The density, formation energy and volume per atom of crystals that contain germanium

The table lists the density, formation energy and volume per atom of 11 crystals that contain germanium, calculated with r2SCAN in the unnamed plane-wave code. The mean atomic mass comes from the formula, not from the calculations.

```json
[
  {"crystal": "ZrSiGeSnO8", "structure": "P-1", "density (g/cm³)": 5.9, "formation energy (eV/atom)": -2.4681, "mean atomic mass (u)": 37, "volume per atom (Å³)": 10.354},
  {"crystal": "Hf3TaSiGe", "structure": "Aem2", "density (g/cm³)": 12.5, "formation energy (eV/atom)": -0.6877, "mean atomic mass (u)": 136, "volume per atom (Å³)": 18.093},
  {"crystal": "IrGeP", "structure": "Pmn2_1", "density (g/cm³)": 10.3, "formation energy (eV/atom)": -0.5361, "mean atomic mass (u)": 99, "volume per atom (Å³)": 15.915},
  {"crystal": "Ru2SiGe", "structure": "P2_1", "density (g/cm³)": 9.2, "formation energy (eV/atom)": -0.4491, "mean atomic mass (u)": 76, "volume per atom (Å³)": 13.665},
  {"crystal": "Ti4Ni3Si3Ge2", "structure": "C2", "density (g/cm³)": 5.9, "formation energy (eV/atom)": -0.3416, "mean atomic mass (u)": 50, "volume per atom (Å³)": 14.036},
  {"crystal": "FeCo2Ge", "structure": "Heusler", "density (g/cm³)": 8.8, "formation energy (eV/atom)": -0.2215, "mean atomic mass (u)": 62, "volume per atom (Å³)": 11.592},
  {"crystal": "CuGe2As3", "structure": "Cc", "density (g/cm³)": 5.5, "formation energy (eV/atom)": -0.0687, "mean atomic mass (u)": 72, "volume per atom (Å³)": 21.964},
  {"crystal": "NiGeAs", "structure": "half-Heusler", "density (g/cm³)": 7.1, "formation energy (eV/atom)": -0.0660, "mean atomic mass (u)": 69, "volume per atom (Å³)": 15.967},
  {"crystal": "GeBiSbTe4", "structure": "P2", "density (g/cm³)": 6.4, "formation energy (eV/atom)": -0.0530, "mean atomic mass (u)": 131, "volume per atom (Å³)": 33.953},
  {"crystal": "GeBiSbTe4", "structure": "I-4m2", "density (g/cm³)": 6.6, "formation energy (eV/atom)": -0.0187, "mean atomic mass (u)": 131, "volume per atom (Å³)": 32.605},
  {"crystal": "CuGeAs", "structure": "half-Heusler", "density (g/cm³)": 6.6, "formation energy (eV/atom)": 0.1756, "mean atomic mass (u)": 70, "volume per atom (Å³)": 17.615}
]
```

Crystals with a larger volume per atom tend to have a higher mean atomic mass as well. An exception is NiGeAs: its volume per atom is larger than that of Ru2SiGe (15.967 Å³ against 13.665 Å³), yet its mean atomic mass is lower (69 u against 76 u).

The 4 crystals that contain silicon have a mean volume per atom of 14.037 Å³, the others one of 21.373 Å³. No crystal in the table exceeds the volume per atom of GeBiSbTe4 (P2) (33.953 Å³), and none falls below that of ZrSiGeSnO8 (10.354 Å³).